**Density, longitudinal speed of sound and Debye temperature of crystals of space group Pm**

The table below lists the density, longitudinal speed of sound and Debye temperature of 9 crystals of space group Pm, calculated with PET-OMat-S in UPET.

\begin{tabular}{lrrr}
\hline
crystal & density (g/cm³) & longitudinal speed of sound (km/s) & elastic Debye temperature (K) \\
\hline
Sc2AlGa4InAs8 & 4.455 & 4.3 & 241.86 \\
Ni3Pd2PtSiGe2 & 10.212 & 4.7 & 296.72 \\
Ni2Pt2SiGe3 & 10.540 & 4.4 & 298.98 \\
CoPt7Si8 & 11.525 & 4.7 & 316.47 \\
CoNiPdPt & 13.089 & 4.6 & 357.25 \\
Ta2CrMoP4 & 8.757 & 5.4 & 412.68 \\
Co4CuIrWMo & 12.928 & 5.5 & 423.56 \\
Co3PtSi4 & 7.927 & 6.1 & 462.70 \\
Y3Sc4AlN8 & 4.862 & 8.1 & 687.89 \\
\hline
\end{tabular}

Y3Sc4AlN8 has the highest longitudinal speed of sound in the table, 8.1 km/s, and Sc2AlGa4InAs8 the lowest, 4.3 km/s. In most cases, the crystal with the higher longitudinal speed of sound also has the higher Debye temperature. Against the tendency, the Debye temperature of Ni3Pd2PtSiGe2 is lower than that of CoNiPdPt (296.72 K against 357.25 K), even though Ni3Pd2PtSiGe2 has the higher longitudinal speed of sound (4.7 km/s against 4.6 km/s). For the 3 entries that contain nickel, the longitudinal speed of sound averages 4.6 km/s. The remaining entries average 5.7 km/s.